## Calculated effective electron mass and band gap for crystals of four elements

Calculations with LDA, performed in SIESTA 5.4.2, provide the effective electron mass and band gap of the 14 crystals of four elements tabulated below. The crystal structures had been relaxed with r2SCAN beforehand. The column for mean atomic mass requires no calculation, since it is determined by the chemical formula.

| crystal | electron mass (mₑ) | mean atomic mass (u) | band gap (eV) |
|---|---|---|---|
| SiGe2SnO8 (Cmmm) | 0.257 | 35.00 | 1.626 |
| Zn4AlGaO7 (P6_3/mmc) | 0.252 | 36.17 | 1.315 |
| RbKNb2O6 (P4/mmm) | 0.361 | 40.64 | 1.337 |
| Sc2TaNbO8 (P2) | 1.905 | 40.98 | 3.561 |
| CdGe2SnO7 (C2) | 0.235 | 44.40 | 1.812 |
| Al4AgAu3O8 (Imm2) | 0.590 | 58.42 | 0.722 |
| Zr2SnPbO6 (Pmm2) | 0.371 | 60.44 | 1.477 |
| BaCaHf2O6 (I-42m) | 0.807 | 63.04 | 3.961 |
| Ba3HfSn2O9 (P4/mmm) | 0.233 | 64.79 | 1.218 |
| Zn2Cd2SeS3 (P3m1) | 0.117 | 66.34 | 1.145 |
| BaSrHf2O6 (Fm-3m) | 0.450 | 67.79 | 3.489 |
| Ba3Hf2SnO9 (P-3m1) | 0.679 | 68.78 | 4.189 |
| Cs3TlSn2Cl12 (P-4m2) | 0.534 | 70.33 | 2.348 |
| Cd6Te4SeS (Cm) | 0.046 | 107.99 | 0.391 |

In general, the effective electron mass is larger where the band gap is larger. The trend does not hold for all pairs. The band gap of CdGe2SnO7 is larger than that of Al4AgAu3O8 (1.812 eV against 0.722 eV), but its effective electron mass is smaller (0.235 mₑ against 0.590 mₑ).